Each row gives one of 8 films with (100) faces. The columns hold the electron affinity, ionisation energy and minimum direct gap, as calculated with PBEsol in the unnamed plane-wave code.

```
crystal	crystal structure	film	electron affinity (eV)	ionisation energy (eV)	minimum direct gap (eV)
KAuS(100)	Cmcm	6.3 Å	2.6	4.643	2.043
Ba2SrS3(100)	Immm	11.0 Å	2.1	3.791	1.671
CdHgS2(100)	Pna2_1	3.6 Å	4.1	5.541	1.404
Mg2AlAgS4(100)	I-42m	11.3 Å	4.7	6.295	1.744
Ca2SnO4(100)	Pbam	8.6 Å	3.9	5.631	1.829
GeSn4Te5(100)	I4	19.7 Å	3.9	4.330	0.466
TiO2(100)	Pbcn	6.8 Å	5.2	7.816	2.581
HgSO4(100)	Pmn2_1	6.6 Å	5.7	7.515	2.215
```

A higher ionisation energy usually goes with a larger electron affinity here. This is a tendency, not a strict rule. KAuS(100) has a higher ionisation energy than GeSn4Te5(100), at 4.643 eV against 4.330 eV. Yet its electron affinity is smaller, at 2.6 eV against 3.9 eV. Split the table into the 3 crystals that contain oxygen and the rest. The mean ionisation energy is 6.987 eV for the first group and 4.920 eV for the second. Of all entries, TiO2(100) shows the highest ionisation energy (7.816 eV). The lowest ionisation energy belongs to Ba2SrS3(100) (3.791 eV).